## Films that contain sulfur: mean nearest-neighbour distance and ionisation energy

The table below lists the mean nearest-neighbour distance and ionisation energy of 18 films that contain sulfur. I calculate all values with PBE in VASP.

| crystal | crystal structure | film | mean nearest-neighbour distance (Å) | ionisation energy (eV) |
|---|---|---|---|---|
| Cd2HgSeS2(11-20) | P3m1 | 8.5 Å | 2.535 | 5.779 |
| Ti3S2O4(001) | – | 7 Å, S at the surface | 2.031 | 6.879 |
| Sn2Pb3Se3S2(11-20) | R-3m | 8.6 Å | 2.763 | 4.568 |
| GaCuSeS(010) | Cc | 3.9 Å | 2.265 | 5.654 |
| Mn2TeS(11-20) | R3m | 4.2 Å | 2.437 | 4.483 |
| ZnS(10-10) | – | 13 Å, S at the surface | 2.311 | 6.009 |
| GeBi2Te2S2(10-11) | R-3m | 10.6 Å | 2.711 | 4.668 |
| ZrSO(100) | P4/nmm | 7.2 Å | 2.295 | 5.901 |
| Cd5Te2S3(100) | I-4m2 | 6.6 Å | 2.614 | 5.185 |
| Ba2S3(110) | I4_1md | 4.3 Å | 2.637 | 4.255 |
| SiSnSO3(100) | – | 9 Å, S at the surface | 1.898 | 6.246 |
| Cd4HgS5(100) | I-4m2 | 8.4 Å | 2.511 | 5.889 |
| Pb3TeSeS(11-20) | P3m1 | 4.4 Å | 2.826 | 4.832 |
| As2Te2S(010) | C2/m | 3.9 Å | 2.495 | 5.158 |
| Mg2TeS(010) | Cm | 6.5 Å | 2.505 | 5.581 |
| Zn3SO2(110) | Cmc2_1 | 10.4 Å | 2.027 | 6.358 |
| PbS(001) | rock salt | 15.1 Å | 2.859 | 4.402 |
| CoSbS(001) | P2_13 | 8.8 Å | 2.297 | 4.726 |

Of all the crystals here, Ti3S2O4(001) comes out with the highest ionisation energy (6.879 eV), while Ba2S3(110) has the lowest (4.255 eV). On the whole, the mean nearest-neighbour distance falls as the ionisation energy rises: where the ionisation energy is higher, the mean nearest-neighbour distance tends to be smaller. Against this tendency, Cd2HgSeS2(11-20) has a higher ionisation energy than CoSbS(001) (5.779 eV against 4.726 eV) and yet a larger mean nearest-neighbour distance (2.535 Å against 2.297 Å). The mean ionisation energy is 6.346 eV among the crystals that contain oxygen (there are 4) and 5.085 eV among the others.